In the unnamed code, we ran r2SCAN+D3(BJ)-ATM calculations on 6 point defects in crystals that contain niobium. The table holds the resulting defect formation energy and density of states near the Fermi level.

\begin{tabular}{lrrrr}
\hline
crystal & crystal structure & defect & defect formation energy (eV) & DOS within 0.4 eV of the Fermi level (states/eV per atom) \\
\hline
Ta2Nb3N5 & P-6m2 & N vacancy (site 1 of 3), cell of 39 atoms & 5.19 & 0.161 \\
NbN & NiAs type & N interstitial, cell of 37 atoms & 4.44 & 0.222 \\
NbVN2 & P-6 & V vacancy (site 3 of 3), cell of 35 atoms & 4.84 & 0.267 \\
NbSnS4 & P2/m & Sn interstitial, cell of 25 atoms & 0.02 & 0.314 \\
NbMoSe2S2 & P3m1 & S vacancy (next to 3 Mo), cell of 23 atoms & 3.64 & 0.423 \\
Nb15In & Pm-3m & In-on-Nb antisite (site 3 of 4), cell of 32 atoms & 0.41 & 1.019 \\
\hline
\end{tabular}

- On the whole, the density of states near the Fermi level falls as the defect formation energy rises: where the defect formation energy is higher, the density of states near the Fermi level is mostly lower.
- The V vacancy in NbVN2 and the N interstitial in NbN go against this tendency. The defect formation energy is 4.84 eV for the V vacancy in NbVN2 and 4.44 eV for the N interstitial in NbN, so it is higher for the V vacancy in NbVN2, but the density of states near the Fermi level of the V vacancy in NbVN2 is higher: 0.267 states/eV per atom compared with 0.222 states/eV per atom.
- Among the crystals in the table, 3 contain nitrogen. Their mean defect formation energy is 4.82 eV, compared with 1.36 eV for all others.

We treat the defects as neutral and take the pure elements as the source and sink for the exchanged atoms.